### Values of volume per atom and band gap in crystals that contain hafnium

We computed the volume per atom and band gap of 9 crystals that contain hafnium at the PBE level in the unnamed plane-wave code, and the table gathers the values. The mean atomic mass in the table is not a calculated quantity. It follows directly from the chemical formula.

```json
[
  {"crystal": "ZrHfGe2O8 (Cm)", "volume per atom (Å³)": 12.63, "mean atomic mass (u)": 45.25, "band gap (eV)": 3.400},
  {"crystal": "Hf4Co4Ge7 (I4/mmm)", "volume per atom (Å³)": 15.13, "mean atomic mass (u)": 97.21, "band gap (eV)": 0.000},
  {"crystal": "HfNb5N6 (P-31m)", "volume per atom (Å³)": 11.13, "mean atomic mass (u)": 60.59, "band gap (eV)": 0.000},
  {"crystal": "ZrHf6TiC2N6 (Pm)", "volume per atom (Å³)": 11.79, "mean atomic mass (u)": 82.38, "band gap (eV)": 0.000},
  {"crystal": "Ba2HfMnO6 (P4/mmm)", "volume per atom (Å³)": 13.47, "mean atomic mass (u)": 60.41, "band gap (eV)": 0.000},
  {"crystal": "HfSiO4 (F-43m)", "volume per atom (Å³)": 23.45, "mean atomic mass (u)": 45.10, "band gap (eV)": 4.763},
  {"crystal": "Zr3HfSe8 (Pmm2)", "volume per atom (Å³)": 24.18, "mean atomic mass (u)": 90.33, "band gap (eV)": 0.393},
  {"crystal": "HfSiC2 (P6_3mc)", "volume per atom (Å³)": 13.30, "mean atomic mass (u)": 57.65, "band gap (eV)": 1.026},
  {"crystal": "HfSi3C4 (P3m1)", "volume per atom (Å³)": 11.82, "mean atomic mass (u)": 38.85, "band gap (eV)": 1.162}
]
```

Broadly, where the band gap is larger, the mean atomic mass is lower. Zr3HfSe8 and Ba2HfMnO6 run against this pattern. Zr3HfSe8 has the larger band gap (0.393 eV vs. 0.000 eV), and still its mean atomic mass, 90.33 u, is higher than the 60.41 u found for Ba2HfMnO6. The mean band gap is 2.721 eV among the 3 entries that contain oxygen and 0.430 eV among those that do not.

As is common with PBE, the calculated band gaps tend to be smaller than those found in measurements.